Overview of the calculated density and mean nearest-neighbour distance of crystals of space group R3m that contain germanium

Calculations with PET-MAD-S 1.6 in UPET were carried out for 14 crystals of space group R3m that contain germanium. The resulting density and mean nearest-neighbour distance are summarized in the table. No calculation is required for the mean atomic mass, which is determined by the formula.

| crystal | mean atomic mass (u) | density (g/cm³) | mean nearest-neighbour distance (Å) |
|---|---|---|---|
| Si4GeSnN8 | 29.70 | 5.30 | 1.86 |
| Zr2Si3GeN8 | 32.24 | 5.15 | 1.91 |
| Si3GeSn2N8 | 36.17 | 5.95 | 1.92 |
| Si7Ge3 | 41.45 | 3.30 | 2.37 |
| ZrGe2N4 | 41.79 | 6.16 | 1.97 |
| CaMgSi2Ge2 | 44.30 | 3.46 | 2.61 |
| Si3Ge2 | 45.90 | 3.61 | 2.39 |
| HfGe2N4 | 54.25 | 8.13 | 1.97 |
| Si4Ge3Sn | 56.12 | 4.09 | 2.41 |
| AgGePS | 60.88 | 4.70 | 2.28 |
| Ge3Sn3C2 | 74.76 | 5.98 | 2.03 |
| Ge9Pb | 86.09 | 5.76 | 2.49 |
| Ge2BiSb3Te8 | 124.31 | 6.81 | 3.01 |
| Ge3SnPb4 | 145.67 | 7.17 | 2.75 |

Values of the mean nearest-neighbour distance range from 1.86 Å for Si4GeSnN8 to 3.01 Å for Ge2BiSb3Te8. Crystals with a larger mean nearest-neighbour distance tend to have a higher mean atomic mass as well. An exception to this tendency is provided by CaMgSi2Ge2 and Ge3Sn3C2: CaMgSi2Ge2 has the larger mean nearest-neighbour distance of the two (2.61 Å against 2.03 Å), yet its mean atomic mass (44.30 u) is lower than that of Ge3Sn3C2 (74.76 u).